Elastic constant C12, mean nearest-neighbour distance and minimum optical phonon frequency of crystals that contain cadmium

For 19 crystals that contain cadmium, the elastic constant C12, mean nearest-neighbour distance and minimum optical phonon frequency were calculated with PBEsol in Quantum ESPRESSO 7.5. The results are listed in the table below.

| crystal | structure | C12 (GPa) | mean nearest-neighbour distance (Å) | min. optical phonon at Γ (cm⁻¹) |
|---|---|---|---|---|
| ZnGa4CdO8 | F-43m | 155 | 2.003 | 125.83 |
| Cd3SnS4 | P4/mmm | 65 | 2.683 | 44.34 |
| K2CdH4 | I4/mmm | 18 | 2.241 | 107.30 |
| CdHgS2 | R3m | 50 | 2.533 | 30.39 |
| MgCdHgTe3 | P3m1 | 32 | 2.803 | 21.51 |
| MgCdTe2 | I-42d | 34 | 2.793 | 37.64 |
| InCdAsS | R3m | 43 | 2.557 | 40.51 |
| HgCdTe2 | P-4m2 | 25 | 2.818 | 24.28 |
| CdHgSeS | P3m1 | 48 | 2.562 | 27.76 |
| CsCdH3 | cubic perovskite | 29 | 2.292 | 83.57 |
| Cd2HgTe2Se | I-4m2 | 28 | 2.739 | 23.15 |
| CdGeN2 | R3m | 91 | 1.925 | 82.78 |
| CdHgS2 | P3m1 | 53 | 2.534 | 30.69 |
| CdF2 | rutile | 77 | 2.221 | 30.95 |
| Zn2CdHgS4 | R3m | 49 | 2.388 | 25.89 |
| HgCdTe2 | R3m | 33 | 2.819 | 23.35 |
| Mg2ZnCdO4 | R-3m | 107 | 2.150 | 87.71 |
| CdTe2 | Pa-3 | 39 | 2.843 | 24.81 |
| CsCdBr3 | cubic perovskite | 17 | 2.969 | 33.14 |

In most of the table, where the minimum optical phonon frequency is higher, the mean nearest-neighbour distance is smaller. Compare MgCdTe2 (minimum optical phonon frequency 37.64 cm⁻¹, mean nearest-neighbour distance 2.793 Å) with Zn2CdHgS4 (minimum optical phonon frequency 25.89 cm⁻¹, mean nearest-neighbour distance 2.388 Å). The minimum optical phonon frequency is higher for MgCdTe2, but the mean nearest-neighbour distance is larger, contrary to the tendency. Among the 3 crystals that contain zinc, the minimum optical phonon frequency averages 79.81 cm⁻¹, and among the others it averages 41.64 cm⁻¹.